## Comparing crystals of space group Pmma by formation energy and maximum atomic spin moment

For 15 crystals of space group Pmma we calculated the formation energy and maximum atomic spin moment with PBE in VASP 6.6.1, and the results are in the table below.

| crystal | formation energy (eV/atom) | max. spin moment of an atom (μB) |
|---|---|---|
| Fe2AuGe2 | 0.001 | 2.12 |
| Fe3Co2Rh | -0.036 | 2.96 |
| Sr2Cr3Ge2 | -0.051 | 2.94 |
| Ni2Rh5Ir5B3 | -0.059 | 0.00 |
| VZnCoGe2 | -0.101 | 0.00 |
| TaCoC | -0.105 | 0.50 |
| CaIn3TlCo | -0.112 | 0.00 |
| Ga2FeCo2 | -0.133 | 2.49 |
| MnCoCuGe2 | -0.136 | 2.44 |
| NbCr2Rh3 | -0.158 | 2.17 |
| Fe2NiCuPt4 | -0.192 | 3.19 |
| LaIn4Fe | -0.196 | 1.43 |
| Ca2Co3Ge2 | -0.307 | 1.38 |
| Ta3Ni2Ir | -0.313 | 0.00 |
| FeCoB2 | -0.366 | 0.96 |

For these crystals, knowing the formation energy tells you little about the maximum atomic spin moment.

These results don't settle whether each crystal can be made. Some of them have only ever existed on paper.